Results for point defects in crystals that contain tin: change in volume per atom and distance to the site's neighbours

We calculated the change in volume per atom and distance to the site's neighbours of 8 point defects in crystals that contain tin with r2SCAN, using GPAW, and the results are given below.

\begin{tabular}{lrrrr}
\hline
crystal & crystal structure & defect & change in volume (\%) & mean distance to neighbours (Å) \\
\hline
Pd3Sn & Cu3Au type & Bi-doped, cell of 32 atoms & 0.784 & 2.88 \\
Ca2GeSn & Amm2 & 25\% In & 0.319 & 2.76 \\
HfSnS4 & Imma & Bi-doped, cell of 24 atoms & 2.311 & 2.72 \\
Ge3Sn & P-6m2 & 25\% In & -0.405 & 2.67 \\
NaSnN & P6\_3mc & 25\% Sb & -0.369 & 2.25 \\
SnC & zinc blende & 6.25\% N & 0.142 & 2.20 \\
SnO2 & P4\_2/mnm & Zr-doped, cell of 24 atoms & 0.958 & 2.09 \\
Si4SnC5 & P3m1 & 8.33\% Ga & 1.103 & 2.05 \\
\hline
\end{tabular}

The values showed no evident connection between change in volume per atom and distance to the site's neighbours. Bi-doped HfSnS4 had the largest change in volume per atom, 2.311 %, and Ge3Sn with 25% In the smallest, -0.405 %.